In this section we turn to 15 oxygen vacancies in crystals that contain oxygen, whose maximum shift of a host atom and outward shift of the neighbours were calculated with MACE-MPA-0 using MACE and are set out in the table below.

```
crystal     crystal structure                                                                            defect  max. shift of a host atom (Å)  mean outward shift of neighbours (Å)
Mg3ZnO4                 Pm-3m                                        O vacancy (next to 6 Mg), cell of 31 atoms                            0.0                                  0.02
SnO2                 P4_2/mnm                                                       O vacancy, cell of 23 atoms                            0.1                                 -0.02
IrO2                     Cmmm  O vacancy (site 2 of 2), +1% biaxial strain in the (110) plane, cell of 23 atoms                            0.1                                 -0.11
Mg2Al3GaO8               R-3m                               O vacancy (next to 3 Al and 1 Mg), cell of 27 atoms                            0.2                                 -0.05
Ca3ZnCu2O6               P2/m                                         O vacancy (site 4 of 4), cell of 23 atoms                            0.2                                 -0.05
HfTi2NbO8                Pmmm                               O vacancy (next to 2 Nb and 1 Ti), cell of 35 atoms                            0.2                                 -0.10
Na4SnO3                    Cc                                         O vacancy (site 2 of 3), cell of 31 atoms                            0.3                                  0.13
KLiTa2O6                 Pmm2                                         O vacancy (site 3 of 4), cell of 29 atoms                            0.3                                  0.18
ReWO6                    Cmmm                                         O vacancy (site 6 of 6), cell of 23 atoms                            0.3                                  0.14
MgTiO3                   C2/m                                         O vacancy (3-fold site), cell of 29 atoms                            0.4                                  0.24
BaPbO3                   Imma                                         O vacancy (4-fold site), cell of 29 atoms                            0.5                                  0.05
SiGe2SnO8                Immm                         O vacancy (next to 1 Ge, 1 Si and 1 Sn), cell of 35 atoms                            0.5                                  0.00
Li2ZrTeO6                  R3                                         O vacancy (3-fold site), cell of 39 atoms                            0.9                                  0.13
LiHO                        –                                                O vacancy, sheet, cell of 23 atoms                            1.1                                 -1.06
Ba2TaFeO6              P4/mmm                                        O vacancy (next to 2 Ta), cell of 29 atoms                            2.6                                  0.00
```

As far as this set of crystals is concerned, the maximum shift of a host atom gives no clear indication of the outward shift of the neighbours.